Here we compare 8 films with (11-20) faces by their density of states near the Fermi level and work function. All values come from calculations with r2SCAN+SOC in the unnamed code. Before these calculations, the crystal structures were relaxed with r2SCAN.

| crystal | crystal structure | film | DOS within 0.2 eV of the Fermi level (states/eV per atom) | work function (eV) |
|---|---|---|---|---|
| ScTe(11-20) | NiAs type | 10.1 Å | 0.8 | 3.340 |
| Ti2GaC(11-20) | P6_3/mmc | 6.1 Å | 0.7 | 3.143 |
| Ta2AlC(11-20) | P6_3/mmc | 7.7 Å | 0.6 | 3.812 |
| V2Ru3Ge2(11-20) | R3m | 10.4 Å | 0.5 | 4.541 |
| V3Al2WC2(11-20) | P3m1 | 4.4 Å | 0.4 | 4.049 |
| Al4CuPt(11-20) | R-3m | 8.2 Å | 0.4 | 4.519 |
| Al3Cu3Ag(11-20) | R3m | 6.9 Å | 0.3 | 4.215 |
| Al6Cu3Ir(11-20) | P3m1 | 8.3 Å | 0.3 | 4.718 |

Of all entries, Al6Cu3Ir(11-20) has the largest work function, at 4.718 eV, and Ti2GaC(11-20) the smallest work function, at 3.143 eV. When we move to crystals whose work function is larger, the density of states near the Fermi level mostly becomes lower. V2Ru3Ge2(11-20) runs against this tendency: its work function is larger than that of Al3Cu3Ag(11-20) (4.541 eV against 4.215 eV), yet its density of states near the Fermi level is higher (0.5 states/eV per atom against 0.3 states/eV per atom). If we average over the 3 crystals that contain copper, we obtain a work function of 4.484 eV. The remaining crystals give 3.777 eV.